Here you will find 8 crystals that contain strontium, each with its refractive index, band gap and density. None of these values are measured. They come from r2SCAN calculations run in the unnamed plane-wave code.

| crystal | structure | long-wavelength refractive index | band gap (eV) | density (g/cm³) |
|---|---|---|---|---|
| Ba3SrNb2O9 | P-3m1 | 2.06 | 3.46 | 5.859 |
| Sr2NbAlO6 | Fm-3m | 2.06 | 3.50 | 5.501 |
| SrSiO3 | cubic perovskite | 1.92 | 3.77 | 5.555 |
| SrCl2 | fluorite | 1.66 | 5.94 | 3.077 |
| BaSrZrPdO6 | F-43m | 2.47 | 1.59 | 6.433 |
| BaSrHf2O6 | Imm2 | 2.05 | 4.49 | 7.955 |
| BaSr3CaO5 | Cm | 1.90 | 3.11 | 4.983 |
| SrCa2O3 | Immm | 1.88 | 3.38 | 3.778 |

As a rule, the density is higher where the refractive index is higher. This is a tendency, not a strict law. Ba3SrNb2O9 and BaSrHf2O6 go against this tendency. Ba3SrNb2O9 has the higher refractive index of the two (2.06 against 2.05), yet its density (5.859 g/cm³) is lower than that of BaSrHf2O6 (7.955 g/cm³). A nearly equal refractive index does not mean a similar density. Ba3SrNb2O9 has 2.06 and 5.859 g/cm³, BaSrHf2O6 has 2.05 and 7.955 g/cm³. The density ranges from 3.077 g/cm³ for SrCl2 to 7.955 g/cm³ for BaSrHf2O6.